We calculate the minimum direct gap and mean nearest-neighbour distance of 10 crystals of space group R3m that contain sulfur with r2SCAN, using VASP 6.6.1, and collect the results in the table below. We compute the mean atomic mass from the formula rather than from the simulations.

```
crystal    mean atomic mass (u)  minimum direct gap (eV)  mean nearest-neighbour distance (Å)
ZnAlPS                       39                     2.62                                2.317
ZnAlSbS                      62                     0.22                                2.423
ZnAlAsS                      50                     1.81                                2.358
Zn2BeS3                      39                     3.44                                2.216
Zn4CdS5                      53                     2.12                                2.345
Mg5Te4S                      66                     2.47                                2.684
MgZn2S3                      42                     2.98                                2.351
SnPbTeS                     121                     0.41                                2.993
SnPb4TeS4                   120                     0.56                                2.996
Zn3CdHgS5                    67                     1.17                                2.386
```

In most cases a higher mean atomic mass comes with a larger mean nearest-neighbour distance. A case that does not fit is the comparison of Zn4CdS5 (mean atomic mass 53 u, mean nearest-neighbour distance 2.345 Å) with ZnAlAsS (mean atomic mass 50 u, mean nearest-neighbour distance 2.358 Å), where the higher mean atomic mass is accompanied by a smaller mean nearest-neighbour distance. The mean nearest-neighbour distance is largest for SnPb4TeS4, at 2.996 Å, and smallest for Zn2BeS3, at 2.216 Å.